### Lithium vacancies: calculated defect formation energy, outward shift of the neighbours and maximum shift of a host atom

For 9 lithium vacancies I calculated the defect formation energy, outward shift of the neighbours and maximum shift of a host atom with PET-OMat-S, running the calculations in UPET. The results are in the table that follows.

```
crystal     crystal structure                                       defect  defect formation energy (eV)  mean outward shift of neighbours (Å)  max. shift of a host atom (Å)
Li2Si                    R-3m  Li vacancy (13-fold site), cell of 23 atoms                         0.768                                 -0.04                          0.163
LiMnAs                 P4/nmm                 Li vacancy, cell of 23 atoms                         0.811                                  0.01                          0.032
LiMnPd2               Heusler                 Li vacancy, cell of 31 atoms                         1.626                                 -0.03                          0.031
LiAuS                    Fddd                 Li vacancy, cell of 23 atoms                         2.343                                  0.09                          0.203
CsLiBr2                P4/nmm                 Li vacancy, cell of 31 atoms                         2.906                                  0.24                          0.433
Li2ReCl6                    –          Li vacancy, sheet, cell of 35 atoms                         3.036                                  0.06                          0.117
Li8PbO6                   R-3   Li vacancy (3-fold site), cell of 29 atoms                         3.739                                  0.17                          0.239
NaLiNb2O6                  R3                 Li vacancy, cell of 39 atoms                         3.880                                  0.12                          0.149
BaLi2Ta2O7             I4/mmm                 Li vacancy, cell of 23 atoms                         4.363                                  0.12                          0.118
```

On the whole, the defect formation energy is higher where the outward shift of the neighbours is larger, though not in every case. The Li vacancy in CsLiBr2 and the Li vacancy in NaLiNb2O6 go against this: with 0.24 Å against 0.12 Å, the Li vacancy in CsLiBr2 has the larger outward shift of the neighbours, while its defect formation energy (2.906 eV) is lower than that of the Li vacancy in NaLiNb2O6 (3.880 eV).

Averaged over the 3 crystals that contain oxygen, the defect formation energy is 3.994 eV, compared with 1.915 eV for the remaining crystals. Of all the crystals here, the Li vacancy in BaLi2Ta2O7 has the highest defect formation energy (4.363 eV), while the Li vacancy in Li2Si has the lowest (0.768 eV). I treat the defects as neutral and give their energies for exchange of atoms with the pure elements.